**Table of densities of states near the Fermi level: crystals that contain hafnium**

Below are 12 crystals that contain hafnium. Their densities of states near the Fermi level come from LDA calculations run in Quantum ESPRESSO 7.5. The crystal structures were relaxed beforehand with PBE, a different method from the one used for these values. The mean atomic mass is read off the formula, so it does not depend on the calculations. A calculation of this type cannot show that a crystal can be made. Several of the crystals here are so far only on paper.

```
crystal	structure	mean atomic mass (u)	DOS within 0.2 eV of the Fermi level (states/eV per atom)
HfNbGe2O6	P4/mmm	51.3	0.36
ZrHfTi2Si4	Pm	59.7	0.31
Hf2TiCrN4	P2/m	64.1	0.37
Hf2Nb2MoN5	I4mm	70.9	0.41
ZrHf3CN3	I4mm	85.1	0.27
ZrHf3N4	Cmmm	85.3	0.33
ZrHf3Si4	Pm	92.4	0.24
HfTa2C3	P-3m1	96.1	0.27
HfTa3C4	Pm-3m	96.2	0.29
Hf5Al2C3	R-3m	98.2	0.27
SrHfZn2	P4/mmm	99.2	0.65
HfTa3As2C2	P3m1	111.9	0.81
```

Knowing the mean atomic mass of a crystal in this set says little about its density of states near the Fermi level. No crystal here has a density of states near the Fermi level above that of HfTa3As2C2, which is 0.81 states/eV per atom, and none has one below that of ZrHf3Si4, which is 0.24 states/eV per atom. Hf5Al2C3 and SrHfZn2 have nearly the same mean atomic mass, 98.2 u and 99.2 u, yet their densities of states near the Fermi level clearly differ: 0.27 states/eV per atom and 0.65 states/eV per atom.